Computed band gap and mean nearest-neighbour distance of crystals of space group C2/m that contain tin

We calculated band gap and mean nearest-neighbour distance for 10 crystals of space group C2/m that contain tin. The runs used PBE in CP2K. Results are in the table. The mean atomic mass is not a calculated result. It follows from the formula.

```
crystal,mean atomic mass (u),band gap (eV),mean nearest-neighbour distance (Å)
Hf4SnO10,66,2.51,2.184
LaTaSn2O6,65,1.64,2.100
Ta2MnSnO8,55,1.14,1.879
Ca2SnPbO6,50,0.78,2.165
Sr2SnPbO6,60,0.74,2.205
MgSnC2N4,28,0.53,1.528
SiSn,73,0.34,2.567
Ba2SnPbO6,70,0.32,2.256
NaSn2As2,82,0.00,2.818
HfTi2SnS8,54,0.00,2.474
```

The trend is positive. Crystals whose mean atomic mass is higher usually show a larger mean nearest-neighbour distance. An exception: Hf4SnO10 has a higher mean atomic mass than HfTi2SnS8 (66 u, 54 u), but a smaller mean nearest-neighbour distance (2.184 Å, 2.474 Å). NaSn2As2 has the largest mean nearest-neighbour distance in the table, at 2.818 Å. MgSnC2N4 has the smallest, at 1.528 Å.